For 12 crystals of space group P2/m, the volume per atom and net spin moment per atom were calculated with PBEsol, using VASP. The results are given in the following table. Mean atomic masses follow from the formulas alone and are not part of the computed results.

| crystal | mean atomic mass (u) | volume per atom (Å³) | net moment per atom (μB) |
|---|---|---|---|
| TiNbV2O8 | 31 | 10.4 | 0.2 |
| HfV3O8 | 38 | 10.4 | 0.2 |
| Cd2FeAgO4 | 57 | 12.4 | 0.5 |
| Fe3Co3Ni2 | 58 | 10.7 | 1.7 |
| MnCoNi2 | 58 | 10.6 | 1.2 |
| FeCo2Pd | 70 | 11.8 | 1.6 |
| CoNi2Pd | 71 | 11.6 | 0.9 |
| MnFeCo3Pd3 | 76 | 12.5 | 1.5 |
| FeCoSn2 | 88 | 16.7 | 0.4 |
| TaVSe5 | 90 | 26.9 | 0.1 |
| Ni2Pt | 104 | 12.1 | 0.5 |
| CoNiPt2 | 127 | 13.0 | 0.8 |

The volume per atom does not follow the net spin moment per atom in any evident way here. The 7 crystals that contain cobalt have a mean net spin moment per atom of 1.2 μB. The others have a mean of 0.3 μB.